Values of Fermi velocity and density of states near the Fermi level in elemental crystals

We computed the Fermi velocity and density of states near the Fermi level of 17 elemental crystals at the PBEsol level in FLEUR, and the table gathers the values. Structural relaxation was carried out separately, with PBE, ahead of these calculations.

```
crystal,structure,mean Fermi velocity (×10⁵ m/s),DOS within 0.2 eV of the Fermi level (states/eV per atom)
Sn,I4/mmm,14.815,0.55
Cd,fcc,14.649,0.38
Ag,I4/mmm,13.782,0.28
Ag,bcc,13.556,0.29
In,R-3m,11.714,0.50
Mg,fcc,11.446,0.47
Li,fcc,7.961,0.50
Os,hcp,7.744,0.59
Ru,fcc,6.678,1.10
Ir,hcp,5.293,1.21
Mo,hcp,5.088,1.32
Rh,hcp,3.673,1.73
Pt,hcp,3.653,1.94
Ti,fcc,3.388,1.73
Ca,bcc,3.156,1.58
Cr,hcp,3.127,1.57
Ho,hcp,0.264,17.49
```

The Fermi velocity is highest for Sn (14.815 ×10⁵ m/s) and lowest for Ho (0.264 ×10⁵ m/s). On the whole, the density of states near the Fermi level falls as the Fermi velocity rises. One departure concerns Sn and Ag (bcc). With 14.815 ×10⁵ m/s, Sn has a higher Fermi velocity than Ag (bcc) with 13.556 ×10⁵ m/s, but its density of states near the Fermi level is higher: 0.55 states/eV per atom compared with 0.29 states/eV per atom. Pt and Cr form a further exception. At 3.653 ×10⁵ m/s, Pt has a higher Fermi velocity than Cr, which reaches 3.127 ×10⁵ m/s. Its density of states near the Fermi level, however, is higher than that of Cr, with 1.94 states/eV per atom against 1.57 states/eV per atom.